Volume per atom and density of crystals of two elements

The table lists the volume per atom and density of 13 crystals of two elements, calculated with PBE in VASP. The mean atomic mass is not a result of the calculations but follows from the formula.

| crystal | volume per atom (Å³) | density (g/cm³) | mean atomic mass (u) |
|---|---|---|---|
| La3N (Fm-3m) | 23.24 | 7.7 | 107.7 |
| Nb2Te (P-6m2) | 20.99 | 8.3 | 104.5 |
| Sn4H (Pm-3m) | 23.02 | 6.9 | 95.2 |
| Rb3N (ReO3 type) | 52.07 | 2.2 | 67.6 |
| RuS2 (I4/mmm) | 18.58 | 4.9 | 55.1 |
| SnC2 (Pn-3m) | 18.63 | 4.2 | 47.6 |
| Al7Ni8 (P4/mmm) | 12.90 | 5.7 | 43.9 |
| NiSi3 (Cu3Au type) | 13.12 | 4.5 | 35.7 |
| CrB2 (P6/mmm) | 7.51 | 5.4 | 24.5 |
| CuH2 (P4/mbm) | 9.51 | 3.8 | 21.9 |
| Mg2O (P-3m1) | 13.70 | 2.6 | 21.5 |
| BeS (P4_12_12) | 14.56 | 2.3 | 20.5 |
| SiF5 (I4/m) | 14.84 | 2.3 | 20.5 |

Of all entries, Nb2Te reaches the highest density (8.3 g/cm³), while Rb3N stays at the lowest (2.2 g/cm³). In most pairs of crystals, the one with the higher density also has the higher mean atomic mass.

CrB2 breaks the pattern relative to Rb3N. Its density is higher (5.4 g/cm³ against 2.2 g/cm³), and still its mean atomic mass is lower (24.5 u against 67.6 u). Rb3N has heavier atoms than CrB2, yet it is less dense. The reason is the larger volume per atom of Rb3N, 52.07 Å³ compared with 7.51 Å³, and density is mass per volume.